Gathered in the table are 7 crystals that contain sodium, together with their Young's modulus and elastic constant C33 as calculated with MACE using MACE-MPA-0.

| crystal | structure | Young's modulus (GPa) | C33 (GPa) |
|---|---|---|---|
| Na6GeSe | P-6m2 | 17 | 29.35 |
| Na6SiSe | P-6m2 | 21 | 33.45 |
| Ba4NaBi3O | I4/mcm | 37 | 47.07 |
| NaMg14Ta | P-6m2 | 47 | 77.95 |
| NaLiZrMoO6 | R3 | 128 | 174.12 |
| NaLiFe4O6 | P-3m1 | 122 | 188.42 |
| Na2TaAsO6 | R-3 | 146 | 277.75 |

On the whole, the Young's modulus and the elastic constant C33 rise together: where the Young's modulus is higher, the elastic constant C33 is usually higher too. One pair that goes against it is NaLiZrMoO6 and NaLiFe4O6. Although NaLiZrMoO6 has the higher Young's modulus, 128 GPa compared with 122 GPa, its elastic constant C33 of 174.12 GPa is lower than the 188.42 GPa of NaLiFe4O6.